**Crystals that contain titanium: mean nearest-neighbour distance and density of states near the Fermi level**

The mean nearest-neighbour distance and density of states near the Fermi level of 9 crystals that contain titanium were computed at the r2SCAN+rVV10 level with VASP. The table below collects the results.

```
crystal   structure  mean nearest-neighbour distance (Å)  DOS within 0.2 eV of the Fermi level (states/eV per atom)
ZrTiC2         C2/m                                 2.23                                                        0.1
Hf2TiC2N       P3m1                                 2.23                                                        0.2
TiSe2        P6_3mc                                 2.55                                                        0.3
NaTiO3         P4mm                                 1.95                                                        0.6
HfTi2Si2     I4/mmm                                 2.51                                                        0.6
TiCu7         Fm-3m                                 2.58                                                        0.7
TiAlRu2     Heusler                                 2.62                                                        0.9
Ti3Ru          Cmcm                                 2.64                                                        0.9
TiRh      CsCl type                                 2.67                                                        1.4
```

At 2.67 Å, TiRh showed the largest mean nearest-neighbour distance of the table. NaTiO3 showed the smallest mean nearest-neighbour distance, at 1.95 Å. As a tendency, the mean nearest-neighbour distance was larger for crystals with a higher density of states near the Fermi level. NaTiO3 and ZrTiC2 did not follow this tendency. NaTiO3 had the higher density of states near the Fermi level of the two (0.6 states/eV per atom against 0.1 states/eV per atom), but its mean nearest-neighbour distance of 1.95 Å was smaller than the 2.23 Å of ZrTiC2.